For 13 crystals that contain tungsten, I calculated volume per atom and band gap with rVV10 in the unnamed plane-wave code, and the table collects them.

| crystal | structure | volume per atom (Å³) | band gap (eV) |
|---|---|---|---|
| WGeSe2S2 | Cm | 22.633 | 0.00 |
| WMoSn2S8 | Pmm2 | 21.697 | 0.00 |
| W2Mo2Te7Se | Pm | 26.257 | 0.00 |
| W2TeSe3 | P3m1 | 22.592 | 0.81 |
| WMoSe3S | P3m1 | 20.614 | 0.67 |
| WMo3Te7Se | P3m1 | 25.887 | 0.49 |
| WMoSeS3 | P3m1 | 19.237 | 0.45 |
| WSnSe2S2 | P3m1 | 22.352 | 0.00 |
| WMo3Te6Se2 | Imm2 | 25.386 | 0.71 |
| NbWTe4 | Cm | 27.170 | 0.00 |
| W2Mo2Se3S5 | P3m1 | 19.574 | 0.21 |
| Nb2WMoSe4S4 | Pm | 20.768 | 0.00 |
| WMoO6 | Amm2 | 12.849 | 0.16 |

Take WMoSe3S and Nb2WMoSe4S4: almost equal in volume per atom, at 20.614 Å³ and 20.768 Å³, but clearly apart in band gap, at 0.67 eV and 0.00 eV. There's no obvious connection between volume per atom and band gap in these numbers. The 10 crystals that contain selenium have a mean band gap of 0.33 eV, the others one of 0.05 eV.